## Computed defect formation energy, outward shift of the neighbours and maximum shift of a host atom for point defects in crystals that contain indium

For 14 point defects in crystals that contain indium, the table lists the defect formation energy, outward shift of the neighbours and maximum shift of a host atom as computed with PET-OMat-S. I ran all calculations in UPET.

```
crystal      crystal structure                                                       defect  defect formation energy (eV)  mean outward shift of neighbours (Å)  max. shift of a host atom (Å)
Ga3In3SbAs5               P3m1            Sb-on-Ga antisite (site 1 of 3), cell of 48 atoms                         1.443                                 0.191                           0.23
AlIn3N4                     Pm                   In vacancy (site 2 of 3), cell of 31 atoms                         5.964                                 0.134                           0.26
AlInSbAs                   R3m                          Al-on-In antisite, cell of 28 atoms                        −0.238                                −0.143                           0.15
Zn2InAgSe4                  Cm                                 In vacancy, cell of 31 atoms                         2.823                                −0.297                           0.70
Ca4In2N               I4_1/amd                                  N vacancy, cell of 27 atoms                         2.772                                 0.140                           0.21
YAlInN3                   P3m1                                 Al vacancy, cell of 23 atoms                         6.495                                 0.167                           0.19
Al3InP4                   Amm2                           P-on-In antisite, cell of 32 atoms                         1.788                                −0.141                           0.22
AlIn3As4                  Pmm2            Al-on-In antisite (site 1 of 2), cell of 32 atoms                        −0.425                                −0.148                           0.15
Al2Ga2InSb5                R3m            Sb-on-Ga antisite (site 1 of 2), cell of 30 atoms                         1.416                                 0.249                           0.27
Sc2Al3In3N8               Cmm2            In-on-Sc antisite (site 1 of 2), cell of 32 atoms                         3.214                                 0.062                           0.07
Al3In2As3P2                R3m  Al-on-As antisite (next to 3 Al and 1 In), cell of 30 atoms                         3.092                                 0.081                           0.11
Al2InSb3                 I-4m2                          Sb-on-Al antisite, cell of 30 atoms                         1.366                                 0.261                           0.26
In3SbAsP                    Cm                          Sb-on-As antisite, cell of 36 atoms                         0.333                                 0.131                           0.14
Al6InAs2P5                Imm2   P-on-As antisite (next to 2 Al and 2 In), cell of 28 atoms                        −0.240                                −0.063                           0.07
```

- The Al vacancy in YAlInN3 shows the highest defect formation energy in the table, 6.495 eV, while the Al-on-In antisite in AlIn3As4 shows the lowest, −0.425 eV.
- No consistent trend links the outward shift of the neighbours to the defect formation energy among these crystals.
- Among the crystals, 4 contain nitrogen. Their mean defect formation energy is 4.611 eV, compared with 1.136 eV for the others.

All defects are neutral, and their energies refer to atoms exchanged with the pure elements.